This section collects formation energy and volume per atom for 12 crystals that contain iridium. All values are my own LAK results from VASP 6.6.1.

```
crystal,formation energy (eV/atom),volume per atom (Å³)
In2Ir (P4/mmm),-0.242,21.649
NbCoIrRu (Pmmm),-0.219,14.396
IrGe (Pnma),-0.343,16.137
AlGa3Ir4 (Im-3m),-0.602,14.023
NiIrSi4 (P4/mmm),-0.361,14.273
IrRuO4 (Cmmm),-1.226,10.929
Ga3Ir4Si (Im-3m),-0.369,14.003
Ta7Ir (Pm-3),-0.299,18.344
Al2CuIr (P4/mmm),-0.647,13.411
NbIr6W (P-6m2),-0.526,15.010
IrRu3O8 (Cmmm),-1.300,10.886
ScIr (CsCl type),-1.209,17.095
```

At the top end of formation energy is NbCoIrRu with -0.219 eV/atom. At the bottom end is IrRu3O8 with -1.300 eV/atom. As a rule, a larger volume per atom goes with a higher formation energy in this table, with some exceptions.

The tendency does not hold for ScIr and NiIrSi4. Although ScIr has the larger volume per atom, 17.095 Å³ compared with 14.273 Å³, its formation energy of -1.209 eV/atom is lower than the -0.361 eV/atom of NiIrSi4. Averaged over the 3 crystals that contain ruthenium, the formation energy is -0.915 eV/atom. For the rest it is -0.511 eV/atom.